**Table of gap between filled and empty levels and distance to the site's neighbours for point defects in crystals that contain oxygen**

Calculated values of gap between filled and empty levels and distance to the site's neighbours are given below for 7 point defects in crystals that contain oxygen. All calculations were performed with PBEsol in the unnamed code.

```
crystal    crystal structure                      defect  gap between filled and empty levels (eV)  mean distance to neighbours (Å)
GaAgO2                  R-3m                      25% Hg                                       0.0                           2.2124
LuAlGa2O6                 R3  Mg-doped, cell of 40 atoms                                       0.0                           2.0601
LaVO4               I4_1/amd  Ti-doped, cell of 36 atoms                                       0.0                           1.8098
WO3                   P4/ncc  Te-doped, cell of 32 atoms                                       0.9                           1.9051
LiNbO3                   R3c                    7.14% Cu                                       1.5                           2.4017
KBi2SbO6                  R3   P-doped, cell of 40 atoms                                       2.6                           1.7559
Ca2SnO4                 Pbam  Ge-doped, cell of 56 atoms                                       2.8                           1.9745
```

In these data, the distance to the site's neighbours gives no clear indication of the gap between filled and empty levels.